## Formation energy, density and mean nearest-neighbour distance of crystals of space group P3m1

The following 8 crystals of space group P3m1 were calculated with PBE in VASP, and the table reports their formation energy, density and mean nearest-neighbour distance. The mean atomic mass requires no calculation beyond the chemical formula of each crystal.

\begin{tabular}{lrrrr}
\hline
crystal & formation energy (eV/atom) & density (g/cm³) & mean nearest-neighbour distance (Å) & mean atomic mass (u) \\
\hline
HfTi3O8 & -3.11 & 2.391 & 1.826 & 37.51 \\
Ca2MgCdO4 & -2.32 & 3.785 & 2.180 & 35.11 \\
AlGa2AsP2 & -0.45 & 3.856 & 2.401 & 50.55 \\
Al2GaSb2P & -0.23 & 4.111 & 2.535 & 66.36 \\
Cd2HgSe2S & -0.48 & 5.899 & 2.635 & 102.57 \\
GaBiN2 & 0.33 & 7.732 & 2.079 & 76.68 \\
Co5NiAg6 & 0.29 & 9.550 & 2.618 & 83.38 \\
PdPtAsI & -0.08 & 9.662 & 2.696 & 125.83 \\
\hline
\end{tabular}

Among the crystals listed, PdPtAsI has the largest mean nearest-neighbour distance, at 2.696 Å, while HfTi3O8 has the smallest, at 1.826 Å. Taken as a whole, the entries with a larger mean nearest-neighbour distance also show a higher mean atomic mass in most cases. A case that does not fit is the comparison of AlGa2AsP2 (mean nearest-neighbour distance 2.401 Å, mean atomic mass 50.55 u) with GaBiN2 (mean nearest-neighbour distance 2.079 Å, mean atomic mass 76.68 u), where the larger mean nearest-neighbour distance is accompanied by a lower mean atomic mass.

Volumes calculated with PBE are usually slightly larger than measured, which makes the densities slightly too low.